**Comparing band gap and net spin moment per atom across crystals that contain chromium**

For this part of the report we calculated the band gap and net spin moment per atom of 7 crystals that contain chromium using TPSS in VASP, and the results are collected in the table. The geometries were relaxed first, using PBE, and then kept fixed for these calculations.

```
crystal	structure	band gap (eV)	net moment per atom (μB)
ZnCr2O4	spinel	1.345	0.857
CrBiO3	P4mm	0.000	0.599
ZnCr2Se4	spinel	0.251	0.857
CrBrCl	P4/nmm	0.000	1.333
ZnCr2S4	spinel	0.374	0.857
CrFe3O6	R3	0.451	0.200
ZrTiCr2N4	P4/mmm	0.000	0.655
```

The band gap falls steadily along ZnCr2O4 1.345 eV, ZnCr2S4 0.374 eV, ZnCr2Se4 0.251 eV, where one element moves down its group of the periodic table. The net spin moment per atom and the band gap do not seem to be connected in any clear way here. On average, the band gap is 0.657 eV for the 3 crystals that contain zinc and 0.113 eV for the rest.